**Single layers: band gap, ionisation energy and mean nearest-neighbour distance from calculation**

The values in the table are the band gap, ionisation energy and mean nearest-neighbour distance of 11 single layers, each calculated with PBEsol in GPAW.

```
crystal,band gap (eV),ionisation energy (eV),mean nearest-neighbour distance (Å)
Bi2Sb2TeSe5,0.597,5.6,2.856
MnBi2Se4,0.508,5.1,2.766
PbBrF,2.914,7.0,2.726
AlGaTe2,1.370,5.0,2.570
CaMg4ZnCl12,4.904,8.0,2.494
ZrPtSn2S8,1.048,6.5,2.455
Al6TeSe3S2,1.943,5.8,2.416
CdGeBr2Cl4,2.207,7.3,2.397
ZrHfS6,0.949,5.9,2.334
ZrHfSn2N4Cl4,1.407,7.0,2.296
Sn3S2O4,2.802,7.5,2.197
```

No crystal in the table exceeded the ionisation energy of CaMg4ZnCl12, which came to 8.0 eV, and none fell below the 5.0 eV of AlGaTe2. Where the band gap was larger, the ionisation energy was usually higher too.

The tendency did not hold for AlGaTe2 and Bi2Sb2TeSe5. Although AlGaTe2 had the larger band gap, 1.370 eV against 0.597 eV, its ionisation energy was lower (5.0 eV against 5.6 eV). The comparison of Al6TeSe3S2 with ZrPtSn2S8 turned up a further case. The band gap of Al6TeSe3S2 was larger (1.943 eV versus 1.048 eV), and yet the ionisation energy of Al6TeSe3S2 was lower (5.8 eV versus 6.5 eV). For the 3 crystals that contain chlorine, the average ionisation energy was 7.4 eV. The remaining crystals averaged 6.0 eV.